The entries in the table are the mean nearest-neighbour distance, work function and density of states near the Fermi level of 8 films that contain nickel, computed with PBEsol in VASP 6.6.1.

| crystal | crystal structure | film | mean nearest-neighbour distance (Å) | work function (eV) | DOS within 0.2 eV of the Fermi level (states/eV per atom) |
|---|---|---|---|---|---|
| Ni4WMo(100) | C2/m | 7.6 Å | 2.50 | 5.262 | 1.123 |
| Ni3Pd2As10(001) | – | 9 Å, Pd at the surface | 2.35 | 4.854 | 0.503 |
| VNiPt(100) | Imm2 | 5.3 Å | 2.44 | 4.737 | 1.599 |
| TlNi2S2(100) | I4/mmm | 3.7 Å | 2.28 | 4.695 | 0.663 |
| NiAuPdSn(11-20) | P3m1 | 4.0 Å | 2.51 | 4.685 | 0.670 |
| Zr2ZnAl2Ni(010) | C2/m | 7.6 Å | 2.54 | 4.069 | 0.909 |
| Li2InNi(110) | F-43m | 8.7 Å | 2.56 | 3.974 | 0.550 |
| Zr2Ni(101) | I4/mcm | 8.0 Å | 2.59 | 3.589 | 1.214 |

Of the crystals listed, Zr2Ni(101) has the largest mean nearest-neighbour distance, 2.59 Å, and TlNi2S2(100) the smallest, 2.28 Å. The mean nearest-neighbour distance and the work function run roughly against each other: a larger mean nearest-neighbour distance usually comes with a smaller work function. An exception is found in Ni4WMo(100) and TlNi2S2(100), where the crystal with the larger mean nearest-neighbour distance, Ni4WMo(100) (2.50 Å against 2.28 Å), has the larger work function, 5.262 eV against 4.695 eV.